## Table of computed formation energy and minimum direct gap for crystals of space group P3m1

For 15 crystals of space group P3m1, the formation energy and minimum direct gap given here were obtained from calculations with PBEsol, performed in VASP.

```
crystal,formation energy (eV/atom),minimum direct gap (eV)
Zr2SiGeO8,-2.630,3.821
LaYSc2O6,-3.481,3.384
Al4GaB7N12,-1.006,2.732
SiGe2SnO8,-1.807,2.721
SrCeO3,-3.198,2.033
LuCuBrN,-1.050,1.887
ScAlAs2,-0.568,1.595
YAgSe2,-1.197,1.516
Cd2PbSeS2,-0.471,1.315
CdS,-0.619,1.020
AlGa3AsP3,-0.409,1.018
YSc3Ga2N6,-1.357,0.790
Cd5SnSe4S2,-0.491,0.659
Al4SbAs3,-0.319,0.538
Mg3Hg3Te5Se,-0.508,0.252
```

Among the crystals in the table, Zr2SiGeO8 has the largest minimum direct gap, at 3.821 eV, and Mg3Hg3Te5Se has the smallest minimum direct gap, at 0.252 eV. In general, the formation energy tends to be lower where the minimum direct gap is larger. A counterexample is provided by ScAlAs2 and YSc3Ga2N6. With a minimum direct gap of 1.595 eV, ScAlAs2 exceeds the 0.790 eV of YSc3Ga2N6 in this respect, yet its formation energy is higher: -0.568 eV/atom, as opposed to -1.357 eV/atom for YSc3Ga2N6. A comparison of averages gives a mean minimum direct gap of 2.990 eV for the 4 crystals that contain oxygen, against 1.211 eV for all other entries. These calculations make no statement about whether the crystals can all be obtained, and certain of them are known only as computed structures.